Using the unnamed code with r2SCAN+rVV10, we obtained the mean nearest-neighbour distance, surface energy and work function of 16 films that contain silicon, listed below.

| crystal | crystal structure | film | mean nearest-neighbour distance (Å) | surface energy (J/m²) | work function (eV) |
|---|---|---|---|---|---|
| CoNi2Si6(100) | Immm | 5.7 Å | 2.29 | 1.94 | 5.051 |
| Co3Si(0001) | P6_3/mmc | 7.8 Å | 2.38 | 2.79 | 5.006 |
| CoPtSi4(11-20) | R-3m | 5.8 Å | 2.29 | 1.77 | 5.005 |
| SiGe2Pb3C6(10-10) | P31m | 10.4 Å | 1.98 | 1.39 | 4.923 |
| CoAuSi2(100) | Pmn2_1 | 3.5 Å | 2.21 | 1.45 | 4.901 |
| SiC2(11-20) | P3m1 | 7.3 Å | 1.66 | 2.67 | 4.898 |
| NiPtSiGe(010) | P2_1/m | 5.3 Å | 2.30 | 1.81 | 4.854 |
| NiPdSi2(100) | Pmn2_1 | 8.5 Å | 2.29 | 1.92 | 4.851 |
| Si3PbC4(11-20) | P3m1 | 4.9 Å | 1.82 | 2.12 | 4.847 |
| Ni3Si(311) | Cu3Au type | 6.3 Å | 2.26 | 2.82 | 4.831 |
| NiSi(001) | Pnma | 11.0 Å | 2.26 | 2.32 | 4.545 |
| Ni2SiGe(010) | Pmc2_1 | 5.6 Å | 2.25 | 2.40 | 4.493 |
| TiFe2Si(110) | Heusler | 9.9 Å | 2.40 | 3.34 | 4.486 |
| CeCo2Si2(100) | I4/mmm | 5.8 Å | 2.37 | 2.36 | 4.076 |
| ThCoSi3(100) | I4mm | 10.3 Å | 2.40 | 1.63 | 4.058 |
| TiSi(010) | Cmmm | 12.6 Å | 2.63 | 1.43 | 3.649 |

The surface energy ranges from 1.39 J/m² for SiGe2Pb3C6(10-10) to 3.34 J/m² for TiFe2Si(110). We find no clear connection between the work function and the surface energy in this set. The work function hardly separates Co3Si(0001) (5.006 eV) from CoPtSi4(11-20) (5.005 eV), whereas the surface energy does (2.79 J/m² versus 1.77 J/m²).